On the mean nearest-neighbour distance and band gap of films with (100) faces

The 12 films with (100) faces in the following table are characterised by their mean nearest-neighbour distance and band gap, each value being the result of a calculation with PBEsol+D3(BJ) in SIESTA.

| crystal | crystal structure | film | mean nearest-neighbour distance (Å) | band gap (eV) |
|---|---|---|---|---|
| Si3GeO8(100) | Cmmm | 9.1 Å | 1.7526 | 2.740 |
| LaGaO3(100) | – | 8 Å, O at the surface | 2.0297 | 2.539 |
| Zn3SeS2(100) | Imm2 | 9.6 Å | 2.3136 | 2.461 |
| Cd2TeSe(100) | Pmn2_1 | 8.9 Å | 2.6532 | 1.757 |
| ZnHgF4(100) | Cmmm | 10.5 Å | 2.0755 | 1.702 |
| La3Ga3S2O7(100) | – | 8 Å, S at the surface | 2.0899 | 1.565 |
| ZnO(100) | P4_2/mnm | 11.0 Å | 1.9028 | 1.230 |
| In2PBr(100) | Pmn2_1 | 4.1 Å | 2.6409 | 1.224 |
| AlIn2Sb3(100) | I-4m2 | 4.6 Å | 2.7246 | 1.068 |
| La3Ga3Se2O7(100) | – | 8 Å, Se at the surface | 2.1086 | 0.943 |
| ZnCdO2(100) | Pmn2_1 | 10.2 Å | 1.9926 | 0.776 |
| SbO2(100) | C2/c | 8.7 Å | 2.0330 | 0.000 |

The largest mean nearest-neighbour distance in the table belongs to AlIn2Sb3(100) and the smallest to Si3GeO8(100), the two values being 2.7246 Å and 1.7526 Å. In this table the mean nearest-neighbour distance does not follow the band gap in any evident manner.